**Films that contain silicon: work function and density of states near the Fermi level**

Below are LDA values of work function and density of states near the Fermi level for 6 films that contain silicon, obtained with SIESTA. Structures were relaxed beforehand with PBEsol.

| crystal | crystal structure | film | work function (eV) | DOS within 0.2 eV of the Fermi level (states/eV per atom) |
|---|---|---|---|---|
| Zr2Si(101) | I4/mcm | 6.2 Å | 3.109 | 1.034 |
| HfTiSi2Ge2(100) | C2 | 4.3 Å | 4.365 | 0.615 |
| ZrSi(001) | Pnma | 7.9 Å | 3.796 | 0.852 |
| WSi2(101) | I4/mmm | 5.9 Å | 5.043 | 0.630 |
| NiIrSi2(110) | Pmm2 | 8.9 Å | 5.056 | 0.322 |
| TiWSi2Ge2(110) | F222 | 8.2 Å | 4.293 | 0.584 |

Among these crystals, NiIrSi2(110) shows the largest work function and Zr2Si(101) the smallest, with 5.056 eV and 3.109 eV. Density of states near the Fermi level and work function tend to move in opposite directions across the table. Counter to this, the work function of WSi2(101) (5.043 eV) is larger than that of TiWSi2Ge2(110) (4.293 eV), although WSi2(101) has the higher density of states near the Fermi level (0.630 states/eV per atom against 0.584 states/eV per atom).